## Calculated density of states near the Fermi level and bulk modulus for crystals of space group P3m1

For 6 crystals of space group P3m1, the density of states near the Fermi level and bulk modulus were computed at the GFN1-xTB level with tblite. The table gives the results.

\begin{tabular}{lrr}
\hline
crystal & DOS within 0.2 eV of the Fermi level (states/eV per atom) & bulk modulus (GPa) \\
\hline
B2AsN & 0.015 & 231 \\
Si2SnC5 & 0.062 & 211 \\
B3SbAs2N2 & 0.178 & 133 \\
Ge4PbC3 & 0.145 & 102 \\
Si2Ge3C & 0.096 & 91 \\
ZrWSe3S & 0.193 & 51 \\
\hline
\end{tabular}

As the bulk modulus grows, the density of states near the Fermi level tends to fall, though not in every case. B3SbAs2N2 and Si2Ge3C go against this tendency. B3SbAs2N2 has the higher bulk modulus (133 GPa against 91 GPa), yet its density of states near the Fermi level, 0.178 states/eV per atom, is higher than that of Si2Ge3C, 0.096 states/eV per atom.